## Table of product of resistivity and mean free path and mean nearest-neighbour distance for crystals of space group P4/mmm

The product of resistivity and mean free path and mean nearest-neighbour distance reported here for 15 crystals of space group P4/mmm are calculated values. I obtained them with PBE, as implemented in Quantum ESPRESSO, and list them in the table.

```
crystal,resistivity × mean free path (×10⁻¹⁶ Ω m²),mean nearest-neighbour distance (Å)
PtRh,3.324,2.76
IrRu,3.955,2.71
CoRu,4.030,2.58
CoRh,4.110,2.55
PdRh,4.157,2.75
NbRh,5.799,2.80
NbSiCN,5.883,2.18
AgAu,9.267,2.93
MnAl,9.492,2.62
ZrAl,9.758,2.99
NbCrCN,9.786,2.13
MnGa,10.183,2.65
Al2NiRh,11.063,2.54
CaLa,14.186,3.71
CaCuSe2,20.647,2.61
```

In this set, the product of resistivity and mean free path is largest for CaCuSe2 and smallest for PtRh, at 20.647 ×10⁻¹⁶ Ω m² and 3.324 ×10⁻¹⁶ Ω m² respectively. Across this set, the product of resistivity and mean free path does not follow the mean nearest-neighbour distance in any clear way. With mean nearest-neighbour distances of 2.62 Å and 2.61 Å, MnAl and CaCuSe2 are almost alike in this respect. Their products of resistivity and mean free path, however, are distinctly different: 9.492 ×10⁻¹⁶ Ω m² and 20.647 ×10⁻¹⁶ Ω m².